CP2K was used to calculate density of states near the Fermi level, lattice parameter a and Fermi velocity at the rev-vdW-DF2 level for 9 crystals with the Heusler structure, and the table reports the values obtained.

```json
[
  {"crystal": "CuHg2Sn", "DOS within 0.2 eV of the Fermi level (states/eV per atom)": 0.5, "a (Å)": 7.114, "mean Fermi velocity (×10⁵ m/s)": 11.453},
  {"crystal": "LiMgPd2", "DOS within 0.2 eV of the Fermi level (states/eV per atom)": 0.2, "a (Å)": 6.182, "mean Fermi velocity (×10⁵ m/s)": 10.750},
  {"crystal": "Ru2SiGe", "DOS within 0.2 eV of the Fermi level (states/eV per atom)": 0.2, "a (Å)": 5.987, "mean Fermi velocity (×10⁵ m/s)": 8.420},
  {"crystal": "LiPd2Ge", "DOS within 0.2 eV of the Fermi level (states/eV per atom)": 0.5, "a (Å)": 6.091, "mean Fermi velocity (×10⁵ m/s)": 6.910},
  {"crystal": "ScInPd2", "DOS within 0.2 eV of the Fermi level (states/eV per atom)": 0.5, "a (Å)": 6.554, "mean Fermi velocity (×10⁵ m/s)": 6.411},
  {"crystal": "ScAlPd2", "DOS within 0.2 eV of the Fermi level (states/eV per atom)": 0.5, "a (Å)": 6.359, "mean Fermi velocity (×10⁵ m/s)": 6.318},
  {"crystal": "ScGaPd2", "DOS within 0.2 eV of the Fermi level (states/eV per atom)": 0.5, "a (Å)": 6.359, "mean Fermi velocity (×10⁵ m/s)": 6.300},
  {"crystal": "Ni2SiGe", "DOS within 0.2 eV of the Fermi level (states/eV per atom)": 0.4, "a (Å)": 5.840, "mean Fermi velocity (×10⁵ m/s)": 6.164},
  {"crystal": "Zr2ZnPd", "DOS within 0.2 eV of the Fermi level (states/eV per atom)": 1.4, "a (Å)": 6.688, "mean Fermi velocity (×10⁵ m/s)": 2.748}
]
```

The largest value of lattice parameter a is found for CuHg2Sn, the smallest for Ni2SiGe. The two values are 7.114 Å and 5.840 Å. In general, where the lattice parameter a is larger, the density of states near the Fermi level is higher too. The tendency does not hold for LiMgPd2 compared with Ni2SiGe. Although the lattice parameter a of LiMgPd2 is larger (6.182 Å against 5.840 Å), its density of states near the Fermi level, 0.2 states/eV per atom, is lower than the 0.4 states/eV per atom of Ni2SiGe. Mean lattice parameter a: 5.973 Å for the 3 crystals that contain germanium, 6.543 Å for the remaining crystals.